# Surface energy, mean nearest-neighbour distance and work function of films that contain gold

For 11 films that contain gold we calculated the surface energy, mean nearest-neighbour distance and work function with PBE, using Quantum ESPRESSO 7.5, and the results are collected in the following table.

\begin{tabular}{lrrrrr}
\hline
crystal & crystal structure & film & surface energy (J/m²) & mean nearest-neighbour distance (Å) & work function (eV) \\
\hline
Tl2Au(101) & I4/mcm & 4.5 Å & 0.279 & 2.846 & 3.578 \\
CoAuSe4(010) & P2\_1/c & 6.0 Å & 0.286 & 2.417 & 5.093 \\
CuAuSn(001) & I4/mmm & 6.5 Å & 0.559 & 2.742 & 4.386 \\
Au3Bi(100) & Pmmn & 4.6 Å & 0.675 & 2.821 & 5.056 \\
AgAu(101) & P4/mmm & 9.6 Å & 0.763 & 2.915 & 4.850 \\
La2Au2SnAs(11-20) & P-6m2 & 4.7 Å & 0.774 & 2.888 & 3.943 \\
Ni3Au2Sn2(001) & C2/m & 10.0 Å & 0.961 & 2.559 & 4.365 \\
ZrMnInAu(110) & P4mm & 7.4 Å & 0.974 & 2.827 & 4.127 \\
Au2Pd(001) & I4/mmm & 12.1 Å & 0.984 & 2.829 & 5.146 \\
LaAu2Si2(100) & I4/mmm & 4.4 Å & 1.035 & 2.652 & 4.095 \\
AuPd(11-20) & R-3m & 10.1 Å & 1.276 & 2.793 & 5.053 \\
\hline
\end{tabular}

AgAu(101) has the largest mean nearest-neighbour distance here, 2.915 Å, while CoAuSe4(010) has the smallest mean nearest-neighbour distance, 2.417 Å. In this table the work function and the mean nearest-neighbour distance are not related in any clear way.